Data for crystals that contain chromium: net spin moment per atom and formation energy

This table contains calculated net spin moment per atom and formation energy for 10 crystals that contain chromium. Method: PBEsol. Code: CP2K 2026.2. Unlike the other columns, the mean atomic mass requires no calculation beyond the formula.

```
crystal             mean atomic mass (u)  net moment per atom (μB)  formation energy (eV/atom)
MnCrTe2 (Pmma)                     90.53                       1.9                      -0.155
Cr3Ag2TeSe4S2 (P3)                 73.28                       0.2                      -0.356
Cr3Se4 (P-1)                       67.41                       0.0                      -0.522
Cr3Ag2TeSeS5 (P3)                  61.55                       0.2                      -0.517
Cr2SeS (P3m1)                      53.76                       2.0                      -0.213
LiCrSeS (Cm)                       42.49                       0.0                      -0.960
TiNbCrN3 (P-3m1)                   39.13                       0.4                      -1.295
TiCrN2 (Fd-3m)                     31.97                       0.5                      -1.334
Na3Cr3GeO8 (P2/m)                  28.37                       0.2                      -1.973
MgCr4O8 (R-3m)                     27.71                       0.8                      -2.024
```

Sorting by net spin moment per atom does not bring the values of formation energy into any recognizable order.